For 8 point defects in crystals that contain hafnium we calculated the defect formation energy and gap between filled and empty levels with PBEsol, using Quantum ESPRESSO, and the results are collected in the table below.

```
crystal,crystal structure,defect,defect formation energy (eV),gap between filled and empty levels (eV)
HfGeO4,I4_1/a,"Hf vacancy, cell of 23 atoms",17.302,0.00
HfSnO4,Cmmm,"Sn vacancy, +3% biaxial strain in the (001) plane, cell of 23 atoms",11.985,0.00
SrHfN2,R-3m,"Sr interstitial, cell of 29 atoms",7.988,0.00
Zr2HfTiO8,C222,"O vacancy (next to 1 Hf and 2 Zr), cell of 35 atoms",6.549,0.26
Zr3HfO8,Pmm2,"Zr interstitial, cell of 25 atoms",2.360,0.70
HfGe5N8,I-4,"H interstitial, cell of 29 atoms",0.817,0.00
ZrHf3O8,I-42m,"Zr-on-Hf antisite (site 2 of 2), cell of 24 atoms",0.248,4.32
BaSrZrHfO6,P4/mmm,"Hf-on-Zr antisite, cell of 40 atoms",-0.483,3.37
```

There is a general tendency for the gap between filled and empty levels to be smaller where the defect formation energy is higher. The O vacancy in Zr2HfTiO8 and the H interstitial in HfGe5N8 run against this tendency. Although the defect formation energy of the O vacancy in Zr2HfTiO8 is higher, 6.549 eV as against 0.817 eV, its gap between filled and empty levels (0.26 eV) is larger than that of the H interstitial in HfGe5N8 (0.00 eV). The 4 crystals that contain zirconium have a mean gap between filled and empty levels of 2.16 eV, compared with 0.00 eV for the others. All defects are taken as neutral, with energies referred to atoms exchanged with the pure elements.